## On the distance to the site's neighbours and change in volume per atom of point defects in crystals that contain arsenic

The table lists the distance to the site's neighbours and change in volume per atom of 12 point defects in crystals that contain arsenic, calculated with PBEsol in Quantum ESPRESSO.

| crystal | crystal structure | defect | mean distance to neighbours (Å) | change in volume (%) |
|---|---|---|---|---|
| K3As | P6_3/mmc | 16.7% Ca | 3.622 | -1.6 |
| Al2Ga4As3N3 | P3m1 | In-doped, cell of 36 atoms | 2.284 | 1.2 |
| Rh2As | antifluorite | Sb-doped, cell of 24 atoms | 2.556 | 2.1 |
| Sr4As2O | I4/mmm | Ba-doped, cell of 35 atoms | 3.129 | 0.9 |
| Al7Sb6As | R3m | 14.3% Zn | 2.636 | -1.0 |
| Al2AsP | R3m | 14.3% Ge, −1.2% biaxial strain in the (0001) plane | 2.425 | 0.7 |
| Ta2AsP | Imm2 | 25% Nb | 2.562 | 0.2 |
| Ga3In2As5 | R3m | 20% Bi | 2.824 | 6.8 |
| AlGaAsP | P3m1 | S-doped, cell of 36 atoms | 2.438 | -0.4 |
| Ga2AsP | P-4m2 | 25% N | 2.096 | -6.0 |
| GaIn2As2P | P3m1 | Pb-doped, cell of 24 atoms | 2.717 | 1.7 |
| B4SbAs3 | Cm | 8.33% Si | 2.036 | -0.6 |

No tendency connects the distance to the site's neighbours with the change in volume per atom among these crystals. The change in volume per atom ranges from -6.0 % for Ga2AsP with 25% N to 6.8 % for Ga3In2As5 with 20% Bi.